We calculated band gap and formation energy for 15 crystals that contain bismuth with r2SCAN, using VASP, and put the results in the table below.

```
crystal              structure  band gap (eV)  formation energy (eV/atom)
In4BiSbP2                   Pm           0.00                     -0.1940
BiSbS3                     R3m           0.51                      0.2925
Cu3Bi                    Fm-3m           0.00                      0.3571
ScBiO3                     R3c           3.55                     -2.5801
AlInBi2                   Amm2           0.00                      0.1111
TiBiO3                    R-3c           0.00                     -2.2125
Sr2Ca2BiSbO               I4mm           1.15                     -1.8446
AlBiO3        cubic perovskite           2.08                     -2.2472
BiSbTe2S                    Cm           0.74                     -0.2278
Ba2BiPO6                 Fm-3m           3.12                     -2.3514
TaNbBiAs                    Cm           0.00                     -0.1480
Ni6Ag2BiSb                Pmm2           0.00                      0.2676
Ba3Ca3AlBiO2             P-4m2           0.00                     -1.5026
HfCoBi            half-Heusler           1.11                     -0.3457
KHf2BiO6                  Amm2           4.08                     -2.9771
```

Band gap and formation energy mostly pull in opposite directions in this table. It doesn't hold for BiSbS3 compared with In4BiSbP2. Its band gap is larger (0.51 eV against 0.00 eV), yet its formation energy, at 0.2925 eV/atom, is higher than that of In4BiSbP2, at -0.1940 eV/atom.